PBEsol calculations in VASP supplied the density of states near the Fermi level, maximum atomic spin moment and work function of the 7 films with (001) faces in the following table. The structures used here come from an earlier relaxation carried out with PBE.

```
crystal        crystal structure                     film  DOS within 0.2 eV of the Fermi level (states/eV per atom)  max. spin moment of an atom (μB)  work function (eV)
Sr2VO4(001)               I4/mmm                   12.8 Å                                                      0.373                               0.7                 1.9
SrCdFeO4(001)                  –  12 Å, Cd at the surface                                                      0.275                               2.7                 4.6
CoTe2(001)                  Pnnm                    9.8 Å                                                      0.643                               0.0                 4.8
Fe2CoNi(001)                Cmcm                    8.2 Å                                                      0.958                               2.9                 4.8
MnNi2Ge2(001)               Cmcm                    5.0 Å                                                      1.008                               3.4                 5.0
MnP(001)                    Pnma                    5.9 Å                                                      0.829                               2.3                 5.1
Co2Ir(001)                  C2/c                   10.4 Å                                                      1.373                               1.7                 5.3
```

Sorting the table by density of states near the Fermi level shows the work function increasing for the most part. A departure from this is found for Sr2VO4(001) and SrCdFeO4(001). Although the density of states near the Fermi level of Sr2VO4(001) is higher (0.373 states/eV per atom versus 0.275 states/eV per atom), its work function is smaller (1.9 eV versus 4.6 eV). No crystal in the table exceeds Co2Ir(001) in density of states near the Fermi level (1.373 states/eV per atom), and none falls below SrCdFeO4(001) (0.275 states/eV per atom).